# Band gap, electron affinity and ionisation energy across a set of films with (100) faces that contain oxygen

Each row of the table belongs to one of 7 films with (100) faces that contain oxygen and gives band gap, electron affinity and ionisation energy, calculated with LAK in VASP. All structures come from an earlier relaxation with r2SCAN, a different method.

```
crystal,crystal structure,film,band gap (eV),electron affinity (eV),ionisation energy (eV)
RbO(100),Immm,12.5 Å,1.425,0.7,2.139
ZrO2(100),P4_2/nmc,10.8 Å,4.064,2.1,6.170
NaNO2(100),Imm2,8.9 Å,2.698,3.1,5.798
PbHBrO(100),Pnma,3.6 Å,3.054,3.2,6.264
SiO2(100),rutile,6.3 Å,5.597,3.6,9.190
HfSnO4(100),Cmmm,13.5 Å,2.088,5.7,7.783
MgBi2O6(100),P4_2/mnm,7.3 Å,1.167,7.1,8.242
```

As a rule, a higher ionisation energy goes with a larger electron affinity in this table. Compare ZrO2(100) with NaNO2(100): ZrO2(100) has the higher ionisation energy, 6.170 eV against 5.798 eV, and still its electron affinity (2.1 eV) is smaller than that of NaNO2(100) (3.1 eV). Of the crystals in the table, SiO2(100) has the highest ionisation energy, 9.190 eV, and RbO(100) the lowest ionisation energy, 2.139 eV.